Computed band gaps for crystals with the wurtzite structure

Calculated values of the band gaps are reported for 15 crystals with the wurtzite structure. FLEUR was used throughout, with PW91 as the method. The crystal structures had been relaxed beforehand with PBE. The mean atomic mass is included for reference and is derived from the chemical formula rather than from the calculations.

```
crystal  mean atomic mass (u)  band gap (eV)
AlN                      20.5            4.1
MgS                      28.2            3.4
MgTe                     76.0            2.4
SiC                      20.0            2.3
GaN                      41.9            1.7
BP                       20.9            1.1
ZnTe                     96.5            1.1
AlSb                     74.4            0.9
CdSe                     95.7            0.5
InP                      72.9            0.5
WP                      107.4            0.0
InN                      64.4            0.0
InSb                    118.3            0.0
GaSb                     95.7            0.0
HgTe                    164.1            0.0
```

On the whole, crystals with a larger band gap are found to have a lower mean atomic mass. An exception is found for ZnTe and InN. The band gap of ZnTe is larger (1.1 eV against 0.0 eV), yet its mean atomic mass is higher (96.5 u against 64.4 u).

Another deviation is observed for MgTe, whose band gap is larger than that of BP (2.4 eV versus 1.1 eV). Nevertheless, the mean atomic mass obtained for MgTe, 76.0 u, is higher than the 20.9 u found for BP. The 3 crystals that contain indium have a mean band gap of 0.2 eV, compared with 1.5 eV for the others.